### Bulk modulus, Poisson's ratio, density and linear thermal expansion coefficient at 300 K for a set of crystals of space group P-43m

For 10 crystals of space group P-43m, bulk modulus, Poisson's ratio, density and linear thermal expansion coefficient at 300 K were computed at the PBEsol level using VASP 6.6.1 and are summarized in the table.

| crystal | bulk modulus (GPa) | Poisson's ratio | density (g/cm³) | linear thermal expansion at 300 K (×10⁻⁶/K) |
|---|---|---|---|---|
| GaIn3Sb4 | 44.87 | 0.2873 | 5.7 | 5.7 |
| Hf3TiNi4Sn4 | 139.46 | 0.2560 | 10.0 | 8.1 |
| K7NaSe4 | 18.04 | 0.3068 | 2.4 | 28.7 |
| Al4SbAs3 | 66.47 | 0.2706 | 3.9 | 4.0 |
| NbCu3Se4 | 39.68 | 0.2413 | 5.7 | 11.8 |
| Al4SbP3 | 75.99 | 0.2758 | 3.0 | 3.4 |
| GaIn3P4 | 70.64 | 0.2809 | 4.7 | 4.7 |
| Zn3CdSe4 | 60.90 | 0.3272 | 5.4 | 6.7 |
| Lu3YPt4Sb4 | 113.50 | 0.2948 | 11.5 | 9.2 |
| GaIn3As4 | 58.41 | 0.2901 | 5.5 | 5.6 |

The Poisson's ratio ranges from 0.2413 for NbCu3Se4 to 0.3272 for Zn3CdSe4. No clear relation between bulk modulus and Poisson's ratio is apparent in this set. The Poisson's ratio neither rises nor falls consistently in the series GaIn3P4 0.2809, GaIn3As4 0.2901, GaIn3Sb4 0.2873.